Calculated mean nearest-neighbour distance and in-plane Young's modulus for single layers

We ran PBEsol calculations in GPAW 26.7.0 on 17 single layers, and what you see in the table are the resulting mean nearest-neighbour distance and in-plane Young's modulus.

| crystal | mean nearest-neighbour distance (Å) | in-plane Young's modulus (N/m) |
|---|---|---|
| Zn2PBr | 2.350 | 57.2 |
| Mg2Br3Cl | 2.586 | 28.4 |
| WMoS4 | 2.394 | 140.4 |
| BiSbSe3 | 2.844 | 64.7 |
| MoSe2 | 2.515 | 113.2 |
| Mo2SeS3 | 2.410 | 128.0 |
| NaSbBr4 | 2.813 | 14.4 |
| InF | 2.306 | 16.8 |
| PbBi2Se4 | 2.922 | 81.7 |
| GeSe | 2.504 | 47.1 |
| PbBi2Te4 | 3.107 | 69.5 |
| PbSnS2 | 2.594 | 52.4 |
| Bi2TeSe2 | 2.958 | 55.3 |
| Sn2SeS | 2.626 | 37.5 |
| W2MoTe6 | 2.703 | 93.7 |
| In2GeTe4 | 2.878 | 84.0 |
| Hf3Se5S | 2.619 | 71.6 |

If you try to match in-plane Young's modulus against mean nearest-neighbour distance, nothing systematic comes out here. The 4 crystals that contain molybdenum have a mean in-plane Young's modulus of 118.8 N/m, and the rest have one of 52.4 N/m. For in-plane Young's modulus, the two ends are WMoS4 at 140.4 N/m and NaSbBr4 at 14.4 N/m.